This table gathers 6 crystals of three elements and gives the longitudinal speed of sound, minimum direct gap and elastic constant C33 of each, as r2SCAN predicts them in the unnamed code.

| crystal | structure | longitudinal speed of sound (km/s) | minimum direct gap (eV) | C33 (GPa) |
|---|---|---|---|---|
| ScAlO3 | R32 | 9.6 | 5.1 | 339.3 |
| Al3InO6 | R3 | 8.7 | 4.6 | 382.3 |
| SrCaO2 | P4/mmm | 6.8 | 3.9 | 204.0 |
| Al5InP6 | P31m | 7.3 | 2.6 | 178.6 |
| Mg2Cd3S5 | I-4m2 | 4.8 | 2.3 | 71.7 |
| MgZnSe2 | P3m1 | 4.5 | 2.2 | 101.0 |

Crystals with a larger minimum direct gap mostly have a higher longitudinal speed of sound as well. The trend does not hold for SrCaO2 and Al5InP6. The minimum direct gap of SrCaO2 (3.9 eV) exceeds that of Al5InP6 (2.6 eV), while the longitudinal speed of sound of SrCaO2 (6.8 km/s) is lower than the 7.3 km/s of Al5InP6. Among the crystals, 3 contain oxygen. Their mean minimum direct gap is 4.5 eV, against 2.4 eV for all the others.